### Outward shift of the neighbours and defect formation energy across point defects in crystals that contain sodium

Using VASP 6.6.1 with PBEsol, we computed the outward shift of the neighbours and defect formation energy of 8 point defects in crystals that contain sodium. The table summarizes the results.

<table>
<tr><th>crystal</th><th>crystal structure</th><th>defect</th><th>mean outward shift of neighbours (Å)</th><th>defect formation energy (eV)</th></tr>
<tr><td>Na2TiCuS4</td><td>P-6m2</td><td>Cu-on-S antisite (next to 3 Cu), cell of 32 atoms</td><td>0.4</td><td>2.980</td></tr>
<tr><td>NaYS2</td><td>R-3m</td><td>Y vacancy, cell of 27 atoms</td><td>0.1</td><td>9.972</td></tr>
<tr><td>Na2Li4HgPb</td><td>P4/mmm</td><td>Li-on-Hg antisite, cell of 32 atoms</td><td>0.1</td><td>1.026</td></tr>
<tr><td>Na2Au</td><td>I4/mcm</td><td>Au vacancy, cell of 23 atoms</td><td>0.0</td><td>0.447</td></tr>
<tr><td>NaMnSb</td><td>P4/nmm</td><td>Sb-on-Na antisite, cell of 24 atoms</td><td>0.0</td><td>1.308</td></tr>
<tr><td>Na3P</td><td>P6_3/mmc</td><td>Na vacancy (9-fold site), cell of 23 atoms</td><td>-0.3</td><td>0.974</td></tr>
<tr><td>NaAg2IBr2</td><td>P3m1</td><td>I vacancy, cell of 23 atoms</td><td>-0.5</td><td>2.363</td></tr>
<tr><td>Na2Zn2O3</td><td>P2_1/c</td><td>O vacancy (6-fold site), cell of 27 atoms</td><td>-0.5</td><td>3.993</td></tr>
</table>

Within this set, defect formation energy and outward shift of the neighbours appear unrelated. The highest defect formation energy in the table belongs to the Y vacancy in NaYS2 (9.972 eV), the lowest to the Au vacancy in Na2Au (0.447 eV). The defects are neutral, and their energies are for atoms exchanged with the pure elements.